Calculated ionisation energy, layer spacing and minimum direct gap of sheets that contain sulfur

We computed the ionisation energy, layer spacing and minimum direct gap of 8 sheets that contain sulfur with LDA in GPAW 26.7.0. The values are listed below.

| crystal | form | ionisation energy (eV) | layer spacing (Å) | minimum direct gap (eV) |
|---|---|---|---|---|
| PtS2 | 2 layers | 5.6 | 4.59 | 1.10 |
| HfS2 | 3 layers | 6.4 | 5.68 | 1.73 |
| SnS2 | 4 layers | 6.7 | 5.70 | 1.57 |
| HfSeS | turned 180°, S over S | 5.8 | 5.96 | 1.39 |
| MoS2 | 4 layers | 5.5 | 6.03 | 1.78 |
| WS2 | turned 180°, S over W | 5.5 | 6.07 | 1.94 |
| ZrS2 | turned 180°, S over S | 6.5 | 6.19 | 1.50 |
| Ge2Sb2S5 | 2 layers | 5.3 | 15.10 | 0.25 |

In this table, the ionisation energy and the minimum direct gap show no clear relation to each other. The minimum direct gap is largest for WS2 (1.94 eV) and smallest for Ge2Sb2S5 (0.25 eV).